Mean nearest-neighbour distance and surface energy computed for films with (0001) faces

The table below lists the mean nearest-neighbour distance and surface energy of 13 films with (0001) faces, calculated with PET-OMat-S in UPET 0.3.1.

| crystal | crystal structure | film | mean nearest-neighbour distance (Å) | surface energy (J/m²) |
|---|---|---|---|---|
| GaInO3(0001) | R-3 | 14.3 Å | 2.01 | 1.01 |
| Sn3N4(0001) | P6_3/m | 8.6 Å | 2.03 | 1.52 |
| Sr3CrN3(0001) | P6_3/m | 7.9 Å | 2.12 | 0.47 |
| Sr3GaN3(0001) | P6_3/m | 8.1 Å | 2.21 | 0.47 |
| Gd2O3(0001) | P-3m1 | 17.9 Å | 2.33 | 0.70 |
| Co(0001) | hcp | 11.9 Å | 2.44 | 2.11 |
| Co3W(0001) | P6_3/mmc | 8.2 Å | 2.45 | 2.63 |
| CoNi2(0001) | P-3m1 | 6.0 Å | 2.45 | 1.91 |
| Tc(0001) | hcp | 8.8 Å | 2.57 | 2.12 |
| Te(0001) | P3_121 | 10.0 Å | 2.84 | 0.32 |
| Ag(0001) | R-3m | 4.7 Å | 2.93 | 0.70 |
| Mg3Cd(0001) | P6_3/mmc | 5.1 Å | 3.15 | 0.54 |
| In3Cd(0001) | P6_3/mmc | 10.8 Å | 3.29 | 0.22 |

In the present data, the surface energy gives no reliable indication of the mean nearest-neighbour distance. The mean nearest-neighbour distance ranges from 2.01 Å for GaInO3(0001) to 3.29 Å for In3Cd(0001).